Table of band gaps: crystals of space group Pna2_1

For 9 crystals of space group Pna2_1, the band gaps were calculated with PBEsol, using VASP 6.6.1. The values are collected below. Before these calculations, the structures had been relaxed with PBE. Unlike the other columns, the mean atomic mass comes from the formula, not from the calculations.

| crystal | mean atomic mass (u) | band gap (eV) |
|---|---|---|
| WMoC | 97.3 | 0.0 |
| SnSO | 55.6 | 0.5 |
| LiP5 | 27.0 | 1.2 |
| MgSiP2 | 28.6 | 1.7 |
| MgGeN2 | 31.2 | 2.5 |
| TiZnO3 | 32.2 | 2.8 |
| NaAlO2 | 20.5 | 3.7 |
| MgSiN2 | 20.1 | 3.9 |
| SiO2 | 20.0 | 5.6 |

The band gap and the mean atomic mass tend to run against each other. A larger band gap usually comes with a lower mean atomic mass. Compare TiZnO3 and LiP5: the band gap is 2.8 eV for TiZnO3 and 1.2 eV for LiP5, while the mean atomic mass is 32.2 u and 27.0 u. So here the larger band gap goes with the higher mean atomic mass.

Taking only the 3 crystals that contain silicon, the mean band gap comes to 3.7 eV, against 1.8 eV for the remaining ones. Of the crystals in the table, SiO2 has the largest band gap, 5.6 eV, and WMoC the smallest, 0.0 eV.